## Computed defect formation energy, gap between filled and empty levels and outward shift of the neighbours for point defects in crystals that contain selenium

For 10 point defects in crystals that contain selenium, the table gives defect formation energy, gap between filled and empty levels and outward shift of the neighbours as calculated with PBEsol in VASP 6.6.1.

```
crystal      crystal structure                                                       defect  defect formation energy (eV)  gap between filled and empty levels (eV)  mean outward shift of neighbours (Å)
BaCu2Se2                I4/mmm                          Cu-on-Se antisite, cell of 25 atoms                          3.14                                      0.00                                  -0.3
Zn3Hg2Se3S2                R3m          Hg vacancy (next to 1 S and 3 Se), cell of 29 atoms                          1.40                                      0.00                                  -0.4
Al8Te4SeS3                   –     Se-on-Te antisite (site 1 of 2), sheet, cell of 32 atoms                         -0.98                                      1.17                                  -0.1
Cd4SeS3                   P3m1                   Cd vacancy (site 3 of 4), cell of 31 atoms                          3.71                                      0.00                                  -0.1
Cd2TeSe                    R3m  Te-on-Cd antisite (next to 3 Se and 1 Te), cell of 28 atoms                          2.35                                      0.48                                   0.1
Sb4Se5S                      –      S-on-Se antisite (site 1 of 3), sheet, cell of 20 atoms                         -0.07                                      0.42                                  -0.1
CdPb3Te2Se2               R-3m                          Pb-on-Cd antisite, cell of 32 atoms                         -0.06                                      0.22                                   0.1
Zn6TeSe3S2                P3m1             Se-on-S antisite (site 2 of 2), cell of 36 atoms                          0.19                                      0.33                                   0.1
Zn4Te2SeS                P-42m                           S-on-Se antisite, cell of 32 atoms                         -0.15                                      0.89                                  -0.1
Ga4SnSe7                    Pc                   Ga vacancy (site 3 of 4), cell of 23 atoms                          2.73                                      0.00                                  -0.2
```

A tendency is clear: where the gap between filled and empty levels is larger, the defect formation energy is mostly lower. Against the trend, the defect formation energy of the Te-on-Cd antisite in Cd2TeSe (2.35 eV) is higher than that of the Pb-on-Cd antisite in CdPb3Te2Se2 (-0.06 eV), even though the gap between filled and empty levels of the Te-on-Cd antisite in Cd2TeSe is larger, 0.48 eV against 0.22 eV. For the 5 crystals that contain tellurium, the mean gap between filled and empty levels comes to 0.62 eV. The other crystals give a mean of 0.08 eV. The defects are neutral, and their energies are for atoms exchanged with the pure elements.